## Volume per atom, Poisson's ratio and longitudinal speed of sound for a set of crystals of four elements

The following values of volume per atom, Poisson's ratio and longitudinal speed of sound were computed for 14 crystals of four elements. All calculations were performed with PBEsol in VASP.

| crystal | structure | volume per atom (Å³) | Poisson's ratio | longitudinal speed of sound (km/s) |
|---|---|---|---|---|
| BaCaLi2H6 | Fm-3m | 10.8 | 0.1071 | 6.1 |
| LiTa2AgO6 | R32 | 11.4 | 0.3088 | 5.6 |
| K2NaScF6 | Fm-3m | 15.1 | 0.2611 | 5.2 |
| Ga3B3As5N | P31m | 15.9 | 0.2175 | 6.2 |
| MgAl4CdS8 | F-43m | 19.0 | 0.3215 | 6.5 |
| Ca3Ag3AsP2 | P-6 | 19.6 | 0.2478 | 5.0 |
| LiLaCdAs2 | Pmmm | 21.1 | 0.2637 | 4.2 |
| MgZnSi2S6 | P1 | 21.3 | 0.2615 | 4.6 |
| ZnCd3TeS3 | R3m | 25.4 | 0.3578 | 4.0 |
| ZnIn2Se3S | Cm | 25.8 | 0.2771 | 3.6 |
| AlIn4As3P2 | C2 | 25.9 | 0.2921 | 4.6 |
| ZnCd3Te2Se2 | Cmm2 | 29.5 | 0.3482 | 3.5 |
| Zn2CdHgTe4 | P-42m | 31.0 | 0.3253 | 3.3 |
| K2LaAlTe4 | C2/m | 33.9 | 0.2706 | 3.3 |

A mean longitudinal speed of sound of 3.5 km/s is obtained for the 4 crystals that contain tellurium, and one of 5.2 km/s for the rest. On the whole, a larger volume per atom is accompanied by a lower longitudinal speed of sound, though some exceptions occur. The trend does not hold for MgAl4CdS8 and LiTa2AgO6: although MgAl4CdS8 has the larger volume per atom of the two (19.0 Å³ against 11.4 Å³), its longitudinal speed of sound of 6.5 km/s is higher than the 5.6 km/s of LiTa2AgO6.